For 7 point defects in crystals that contain magnesium we calculated the maximum gap near the Fermi level and defect formation energy with r2SCAN, using VASP 6.6.1. The results are collected in the table below.

```
crystal,crystal structure,defect,max. gap near the Fermi level (eV),defect formation energy (eV)
Mg3ZnO4,Cmmm,"Zn-on-Mg antisite (site 2 of 2), cell of 32 atoms",3.9,2.964
Mg2Zn3TeSe4,R3m,"Te-on-Se antisite (site 4 of 4), cell of 40 atoms",1.2,1.054
Mg3CdTeS3,P3m1,"S vacancy (next to 3 Cd and 1 Mg), cell of 31 atoms",1.2,3.537
MgNb2S4,Pnnm,"H interstitial, cell of 29 atoms",0.4,1.118
MgZn5Te3S3,Pm,"Zn-on-Te antisite (site 1 of 3), cell of 24 atoms",0.2,3.437
MgCr2O4,I4_1/amd,"O vacancy, cell of 27 atoms",1.8,5.719
Mg2Al3GaO8,R-3m,"Al-on-Mg antisite, cell of 28 atoms",4.7,2.702
```

There is no clear connection here between defect formation energy and maximum gap near the Fermi level.

The defect energies are for neutral defects, with atoms exchanged against the pure elements.